# Band gap, mean nearest-neighbour distance and maximum zone-centre phonon frequency without LO shift of crystals of space group R3m that contain phosphorus

For this exercise we computed the band gap, mean nearest-neighbour distance and maximum zone-centre phonon frequency without LO shift of 13 crystals of space group R3m that contain phosphorus with PBEsol, using VASP, and collected the results in the following table. Keep in mind that the mean atomic mass needs no calculation at all: the formula alone determines it.

| crystal | band gap (eV) | mean atomic mass (u) | mean nearest-neighbour distance (Å) | max. phonon at Γ, no LO shift (cm⁻¹) |
|---|---|---|---|---|
| Li2ZnCdP2 | 0.98 | 42.3 | 2.487 | 391.8 |
| AlGa4P5 | 1.45 | 46.1 | 2.355 | 450.2 |
| Al4As2PN | 0.00 | 37.8 | 2.222 | 675.9 |
| AlIn6Sb4P3 | 0.00 | 92.6 | 2.628 | 316.0 |
| AlSiP | 1.00 | 28.7 | 2.334 | 491.4 |
| CuBiPI | 0.00 | 107.6 | 2.696 | 271.3 |
| In5SbAs3P | 0.00 | 95.2 | 2.628 | 295.7 |
| AlTlP2 | 0.46 | 73.3 | 2.420 | 410.9 |
| InBSbP | 0.39 | 69.6 | 2.189 | 680.7 |
| In4SbP3 | 0.00 | 84.2 | 2.575 | 313.5 |
| NaPCO | 2.51 | 20.5 | 1.667 | 1798.3 |
| Al4InP5 | 1.00 | 37.8 | 2.379 | 465.1 |
| CdSnBiP | 0.00 | 117.8 | 2.615 | 298.2 |

The maximum zone-centre phonon frequency without LO shift ranges from 271.3 cm⁻¹ for CuBiPI up to 1798.3 cm⁻¹ for NaPCO. As a rule, though not without exceptions, the crystals whose mean nearest-neighbour distance is larger are those whose maximum zone-centre phonon frequency without LO shift is lower. Not every pair follows the trend. Compare AlIn6Sb4P3 and CdSnBiP: the mean nearest-neighbour distance is 2.628 Å for AlIn6Sb4P3 and 2.615 Å for CdSnBiP, while the maximum zone-centre phonon frequency without LO shift is 316.0 cm⁻¹ and 298.2 cm⁻¹, so here the maximum zone-centre phonon frequency without LO shift is higher for the crystal whose mean nearest-neighbour distance is larger.